### Elastic constant C13 and transverse speed of sound for a set of crystals of three elements

This table gives the elastic constant C13 and transverse speed of sound of 10 crystals of three elements, as obtained from PET-OMat-S calculations carried out in UPET.

| crystal | structure | C13 (GPa) | transverse speed of sound (km/s) |
|---|---|---|---|
| Si4PbC5 | I-4 | 111 | 5.18 |
| Mn4Al5Ni | P4/mmm | 109 | 3.99 |
| Li4VO4 | I-4 | 50 | 3.16 |
| HfW5N6 | P-6m2 | 281 | 2.95 |
| AlCu2W | P4/mmm | 146 | 2.81 |
| Co3Pt2Si10 | I4/mmm | 123 | 2.71 |
| KMnO2 | I-42d | 28 | 2.52 |
| AlIn2As3 | P3m1 | 28 | 2.45 |
| TiTaCo2 | P4/mmm | 155 | 2.40 |
| Ni2PBr | P-4m2 | 67 | 1.59 |

In this table, the transverse speed of sound and the elastic constant C13 show no clear relation to each other. The transverse speed of sound ranges from 1.59 km/s for Ni2PBr to 5.18 km/s for Si4PbC5.